### Crystals of space group P6/mmm and their calculated density and volume per atom

For 8 crystals of space group P6/mmm the table gives density and volume per atom. The numbers were calculated with revPBE, run in VASP 6.6.1. The mean atomic mass column comes from the formula alone, not from the calculations.

```
crystal  density (g/cm³)  volume per atom (Å³)  mean atomic mass (u)
Be                   1.8                  8.26                   9.0
Rh                  11.7                 14.66                 102.9
Pt                  20.0                 16.21                 195.1
In                   6.6                 28.86                 114.8
Te                   7.2                 29.53                 127.6
Pb                  10.4                 33.17                 207.2
Tl                  10.2                 33.30                 204.4
Ba                   3.3                 68.49                 137.3
```

Crystals with a larger volume per atom tend to have a higher mean atomic mass as well, though not in every case. Te breaks this: its volume per atom is larger than that of Pt, 29.53 Å³ against 16.21 Å³, yet its mean atomic mass is lower, 127.6 u against 195.1 u. A further case that does not fit is Ba against Pb. Here Ba has the larger volume per atom, 68.49 Å³ to 33.17 Å³, but its mean atomic mass is lower, 137.3 u to 207.2 u. Ba has the largest volume per atom in the table, 68.49 Å³, while Be has the smallest, 8.26 Å³.